Indium-doped crystals that contain sulfur: distance to the site's neighbours and change in volume per atom

For 9 indium-doped crystals that contain sulfur, the distance to the site's neighbours and change in volume per atom were calculated with MACE-MPA-0+D3(BJ). The calculations were run in MACE, and the results are collected in the table.

| crystal | crystal structure | defect | mean distance to neighbours (Å) | change in volume (%) |
|---|---|---|---|---|
| Cd2SeSO8 | Pm | In-doped, cell of 24 atoms | 2.219 | -1.10 |
| GeSnS4 | P3m1 | In-doped, cell of 24 atoms | 2.586 | -0.33 |
| MgZn3Se2S2 | P3m1 | In-doped, cell of 32 atoms | 2.586 | 0.73 |
| WMoSe3S | P3m1 | In-doped, cell of 24 atoms | 2.655 | 2.30 |
| Y2CdS4 | spinel | In-doped, cell of 28 atoms | 2.523 | -0.64 |
| TiSnSeS3 | P3m1 | In-doped, cell of 36 atoms | 2.709 | 1.67 |
| W2SeS3 | P3m1 | In-doped, cell of 24 atoms | 2.576 | 3.69 |
| MoS2 | P6_3/mmc | In-doped, +1% biaxial strain in the (0001) plane, cell of 24 atoms | 2.554 | -0.66 |
| W2Mo2Se3S5 | Cm | In-doped, cell of 24 atoms | 2.599 | 2.79 |

Among the listed crystals, the change in volume per atom is largest for In-doped W2SeS3, at 3.69 %, and smallest for In-doped Cd2SeSO8, at -1.10 %. Crystals with a larger change in volume per atom tend to have a larger distance to the site's neighbours as well. An exception is found for In-doped W2SeS3 and In-doped TiSnSeS3: the change in volume per atom of In-doped W2SeS3 is larger (3.69 % against 1.67 %), yet its distance to the site's neighbours is smaller (2.576 Å against 2.709 Å). Among the listed crystals, 3 contain tungsten. Their mean change in volume per atom is 2.93 %, against -0.06 % for the others.